With VASP 6.6.1, the Poisson's ratio and bulk modulus were computed at the PBEsol level for 13 crystals that contain antimony, which are collected in the following table. The column for the mean atomic mass is derived from the chemical formula of each crystal.

| crystal | structure | Poisson's ratio | bulk modulus (GPa) | mean atomic mass (u) |
|---|---|---|---|---|
| B6Sb | R-3m | 0.1784 | 166.87 | 27 |
| InNi2Sb | Heusler | 0.4651 | 124.18 | 88 |
| Sc2PdPtSb2 | P-4m2 | 0.2983 | 118.12 | 106 |
| Al2GaSb2N | Cm | 0.2904 | 73.67 | 64 |
| Al4SbAs3 | R3m | 0.2698 | 66.11 | 57 |
| Al2SbAs | C222 | 0.2713 | 61.80 | 63 |
| In3SbAs2 | Imm2 | 0.2952 | 50.71 | 103 |
| AlGa2InSb4 | Pmm2 | 0.2701 | 50.05 | 96 |
| AlIn2Sb2As | P3m1 | 0.2939 | 49.71 | 96 |
| In6Sb3As2P | P3m1 | 0.2942 | 49.46 | 103 |
| AlGaIn2Sb4 | I-4 | 0.2769 | 47.80 | 102 |
| In4Sb3As | P-43m | 0.3050 | 45.55 | 112 |
| NaLi5Sb2 | P3m1 | 0.1975 | 27.48 | 38 |

For most crystals in the table, a higher mean atomic mass is accompanied by a higher Poisson's ratio. An exception to this tendency is In6Sb3As2P: its mean atomic mass is higher than that of InNi2Sb (103 u against 88 u), yet its Poisson's ratio is lower (0.2942 against 0.4651).